## Crystals of space group Pnnm: maximum zone-centre phonon frequency without LO shift, formation energy and volume per atom

The table lists the maximum zone-centre phonon frequency without LO shift, formation energy and volume per atom of 6 crystals of space group Pnnm. All values were calculated with PBEsol in VASP 6.6.1.

```
crystal  max. phonon at Γ, no LO shift (cm⁻¹)  formation energy (eV/atom)  volume per atom (Å³)
InSe                                   222.95                      -0.468                  25.5
CuAuSn2                                216.15                      -0.144                  20.5
OsP2                                   538.99                      -0.595                  14.6
LiAuS2                                 330.59                      -0.518                  18.7
IrTe2                                  196.02                      -0.225                  23.9
GaSe                                   293.43                      -0.460                  25.7
```

Crystals with a higher formation energy tend to have a lower maximum zone-centre phonon frequency without LO shift. The trend is not strict. CuAuSn2 and IrTe2 run against this trend. CuAuSn2 has the higher formation energy (-0.144 eV/atom against -0.225 eV/atom). Yet its maximum zone-centre phonon frequency without LO shift is higher, at 216.15 cm⁻¹ against 196.02 cm⁻¹. Of all crystals listed, OsP2 has the highest maximum zone-centre phonon frequency without LO shift (538.99 cm⁻¹). IrTe2 has the lowest maximum zone-centre phonon frequency without LO shift (196.02 cm⁻¹).